For 15 crystals of space group P2_1/m, the band gaps come from calculations with PBEsol in GPAW with local orbitals. The table collects them. The calculations do not give the mean atomic mass. It is derived from the formula of each crystal.

```
crystal   mean atomic mass (u)  band gap (eV)
PbBi                     208.1          0.000
ZrPb2                    168.5          0.000
ZrHfIn2                  124.8          0.000
Pt2SiGe                  122.7          0.000
PdPtSi2                   89.4          0.000
CdPbO2                    87.9          0.882
GeSnO2                    55.8          0.175
MnRuP2                    54.5          0.000
ZnSnO2                    54.0          0.826
GeSn2N4                   52.3          0.515
HfTiO4                    48.4          3.382
MgSnO2                    43.8          1.715
SiGeSnN4                  39.4          1.737
Si2GeN4                   26.4          3.646
Si2CN4                    17.7          1.944
```

The mean band gap is 1.960 eV for the 4 crystals that contain nitrogen, and 0.635 eV for the others. The mean atomic mass and the band gap tend to move in opposite directions. A higher mean atomic mass usually comes with a smaller band gap. Compare CdPbO2 with MnRuP2. The mean atomic mass is 87.9 u for CdPbO2 and 54.5 u for MnRuP2. The band gap is 0.882 eV for CdPbO2 and 0.000 eV for MnRuP2, so it is larger for the crystal with the higher mean atomic mass.